Calculated volume per atom and density of crystals that contain phosphorus

The following table contains calculated values of volume per atom and density for 10 crystals that contain phosphorus. The calculations were carried out in VASP with PBE.

```
crystal          volume per atom (Å³)  density (g/cm³)
Al4B3P (P1)                      12.4             2.86
BeB2P3 (Amm2)                    14.0             2.45
Si5P (F-43m)                     15.4             3.09
Ga3P (P4/mmm)                    17.7             5.62
NaPS (P4_2/mmc)                  20.1             2.36
Al2Ga3P5 (P1)                    20.9             3.32
Si2P (P-3m1)                     21.0             2.29
Ga2InP3 (P1)                     22.7             4.24
RbP2 (fluorite)                  30.3             2.69
CsP2 (Pccm)                      36.7             2.94
```

The lowest density in this set, 2.29 g/cm³, belongs to Si2P, and the highest density, 5.62 g/cm³, belongs to Ga3P. In this table, density and volume per atom are not related in any clear way. In general, density is mean atomic mass over volume per atom. When u and Å³ are used, multiplication by 1.6605 gives the density in g/cm³. The table can be split into the 3 crystals that contain gallium and the rest. The mean density is 4.39 g/cm³ for the first group and 2.67 g/cm³ for the second.